For 14 crystals of four elements, the elastic constant C13, formation energy and mean nearest-neighbour distance given below were obtained from SevenNet-0 calculations performed in SevenNet.

<table>
<tr><th>crystal</th><th>structure</th><th>C13 (GPa)</th><th>formation energy (eV/atom)</th><th>mean nearest-neighbour distance (Å)</th></tr>
<tr><td>CsRb3I2Br2</td><td>I4/mmm</td><td>5</td><td>-1.7395</td><td>3.6275</td></tr>
<tr><td>Li3LaSeC</td><td>P3m1</td><td>20</td><td>-0.5456</td><td>2.3737</td></tr>
<tr><td>Ba3Cd3SiGe2</td><td>R32</td><td>25</td><td>-0.4783</td><td>3.0126</td></tr>
<tr><td>In2CuPSe2</td><td>I-4m2</td><td>42</td><td>-0.3803</td><td>2.5121</td></tr>
<tr><td>Cd4SiGeO8</td><td>I-4</td><td>62</td><td>-1.6205</td><td>1.8669</td></tr>
<tr><td>InBPN</td><td>P3m1</td><td>66</td><td>-0.1514</td><td>1.8141</td></tr>
<tr><td>NaNb2AgO6</td><td>R3</td><td>70</td><td>-2.1268</td><td>2.0162</td></tr>
<tr><td>Mg2HfSiO6</td><td>R3</td><td>73</td><td>-2.9215</td><td>1.8989</td></tr>
<tr><td>Sc2Al2SiC2</td><td>R3m</td><td>77</td><td>-0.0520</td><td>2.1906</td></tr>
<tr><td>Na2TaNbO6</td><td>P4/mmm</td><td>78</td><td>-2.5469</td><td>2.1591</td></tr>
<tr><td>ZrHfGe2O6</td><td>P4/mmm</td><td>90</td><td>-2.0697</td><td>2.2183</td></tr>
<tr><td>PdPtSbI</td><td>P3m1</td><td>91</td><td>-0.2627</td><td>2.7732</td></tr>
<tr><td>LuMnCoSi2</td><td>I-4m2</td><td>121</td><td>-0.7319</td><td>2.4408</td></tr>
<tr><td>CoPtRu2Si8</td><td>R-3m</td><td>156</td><td>-0.4411</td><td>2.3594</td></tr>
</table>

The table reveals no consistent connection between elastic constant C13 and mean nearest-neighbour distance. The elastic constant C13 of CoPtRu2Si8, 156 GPa, is the highest elastic constant C13 in the set. At the other end lies CsRb3I2Br2, with 5 GPa.